Crystals of space group P-42m that contain arsenic: Poisson's ratio, lattice parameter a, estimated Vickers hardness and elastic constant C44

Listed here are 9 crystals of space group P-42m that contain arsenic together with their Poisson's ratio, lattice parameter a, estimated Vickers hardness and elastic constant C44. The calculations used PET-OMAD-S as implemented in UPET.

<table>
<tr><th>crystal</th><th>Poisson's ratio</th><th>a (Å)</th><th>estimated Vickers hardness (GPa)</th><th>C44 (GPa)</th></tr>
<tr><td>B4AsPN2</td><td>0.20</td><td>4.14</td><td>24.4</td><td>198.5</td></tr>
<tr><td>Ga4AsPN2</td><td>0.25</td><td>5.02</td><td>10.1</td><td>74.0</td></tr>
<tr><td>Al4AsPN2</td><td>0.26</td><td>4.95</td><td>9.9</td><td>72.5</td></tr>
<tr><td>Al6GaBAs8</td><td>0.25</td><td>5.57</td><td>6.4</td><td>51.6</td></tr>
<tr><td>Ga4SbAs2P</td><td>0.25</td><td>5.72</td><td>5.6</td><td>48.6</td></tr>
<tr><td>In4AsPN2</td><td>0.31</td><td>5.48</td><td>5.6</td><td>37.3</td></tr>
<tr><td>Al4SbAs2P</td><td>0.27</td><td>5.74</td><td>5.3</td><td>45.6</td></tr>
<tr><td>AlGa2InAs4</td><td>0.27</td><td>5.77</td><td>4.9</td><td>43.2</td></tr>
<tr><td>AlGaIn2As4</td><td>0.29</td><td>5.87</td><td>4.3</td><td>37.5</td></tr>
</table>

On the whole, elastic constant C44 runs against Poisson's ratio: where the Poisson's ratio is higher, the elastic constant C44 tends to be lower. The trend does not hold for Al4AsPN2 and Ga4SbAs2P. Although the Poisson's ratio of Al4AsPN2 is higher (0.26 versus 0.25), its elastic constant C44 is higher (72.5 GPa versus 48.6 GPa). The mean Poisson's ratio is 0.29 among the 3 crystals that contain indium and 0.25 among the others. In4AsPN2 and B4AsPN2 mark the two ends of the range in Poisson's ratio, with 0.31 and 0.20. These results say nothing about whether every crystal here can be made. Some are known only on paper.